Calculations with r2SCAN+rVV10 in VASP 6.6.1 give the band gaps of the 11 crystals of space group Fm-3m shown in the table. Structures had previously been relaxed with r2SCAN. The mean atomic mass is not a calculated result but follows from the chemical formula.

```
crystal	mean atomic mass (u)	band gap (eV)
Ba2SnPbO6	69.7	0.00
K2TaCl6	52.4	0.00
Sr2LaZrO6	50.1	0.00
Sr2HfCrO6	50.2	0.00
Sr2CrPbO6	53.0	0.00
WMoO6	47.0	0.49
SrTi2SnO6	39.8	1.71
Cs2AgBiCl6	79.5	2.16
ZrSnPb2O6	72.0	2.98
Sr2TiSnO6	43.8	3.57
Sr2ZrSnO6	48.1	4.96
```

The 5 crystals that contain tin have a mean band gap of 2.64 eV, the others one of 0.44 eV. The table shows no clear relation between mean atomic mass and band gap.